Calculated density and volume per atom of crystals that contain oxygen

The table lists the density and volume per atom of 13 crystals that contain oxygen, calculated with SCAN in VASP. The mean atomic mass is not a calculated result but follows directly from the formula.

| crystal | structure | density (g/cm³) | volume per atom (Å³) | mean atomic mass (u) |
|---|---|---|---|---|
| Al2O3 | P-3m1 | 2.94 | 11.5 | 20.39 |
| MgO | WC type | 3.52 | 9.5 | 20.15 |
| AlO | CsCl type | 3.49 | 10.2 | 21.49 |
| KNbO3 | cubic perovskite | 4.71 | 12.7 | 36.00 |
| TiO | CsCl type | 5.85 | 9.1 | 31.93 |
| BPO4 | I-4 | 2.82 | 10.4 | 17.63 |
| FeO | rock salt | 6.20 | 9.6 | 35.92 |
| SnO | Pmn2_1 | 5.61 | 19.9 | 67.35 |
| CoO | rock salt | 6.71 | 9.3 | 37.47 |
| FePbO3 | cubic perovskite | 9.01 | 11.5 | 62.21 |
| SiO2 | P6_422 | 2.45 | 13.6 | 20.03 |
| CoO | WC type | 6.74 | 9.2 | 37.47 |
| HfO2 | fluorite | 10.97 | 10.6 | 70.16 |

- Where the density is higher, the mean atomic mass is usually higher too, although the relation is not strict.
- The tendency does not hold for CoO (rock salt) and SnO. Although CoO (rock salt) has a higher density (6.71 g/cm³, against 5.61 g/cm³ for SnO), its mean atomic mass of 37.47 u is lower than the 67.35 u of SnO.
- Although the atoms of SnO are heavier, it is the less dense of the two, because they take up more room: 19.9 Å³ per atom against 9.3 Å³ for CoO (rock salt). Density is mean atomic mass divided by volume per atom, so the larger volume more than offsets the extra mass.